# The maximum atomic spin moment and maximum gap near the Fermi level of point defects in crystals that contain oxygen from calculation

Listed below are the maximum atomic spin moment and maximum gap near the Fermi level of 8 point defects in crystals that contain oxygen. All values were calculated with MGGAC in VASP. Before the calculations, each structure was relaxed with r2SCAN.

| crystal | crystal structure | defect | max. spin moment of an atom (μB) | max. gap near the Fermi level (eV) |
|---|---|---|---|---|
| Ta2O5 | Cmmm | 8.33% Mo | 0.87 | 1.29 |
| LiTaO3 | R3c | Pb-doped, cell of 40 atoms | 0.14 | 3.52 |
| AlAgO2 | Pna2_1 | Zn-doped, cell of 32 atoms | 0.12 | 1.13 |
| SrTiO3 | cubic perovskite | Mn-doped, cell of 40 atoms | 2.75 | 2.10 |
| TaGa2SbO8 | Cmmm | Ga vacancy, cell of 23 atoms | 0.73 | 1.27 |
| Ba3Nb2O8 | R-3m | Sn-doped, cell of 26 atoms | 0.26 | 4.49 |
| MgO | rock salt | Ga-doped, cell of 32 atoms | 0.41 | 4.20 |
| CaV2O6 | C2/m | Sn-doped, cell of 27 atoms | 0.76 | 1.63 |

In this set, the maximum gap near the Fermi level does not follow the maximum atomic spin moment in any clear way. Of all entries, Sn-doped Ba3Nb2O8 has the largest maximum gap near the Fermi level and Zn-doped AlAgO2 the smallest maximum gap near the Fermi level, with 4.49 eV and 1.13 eV.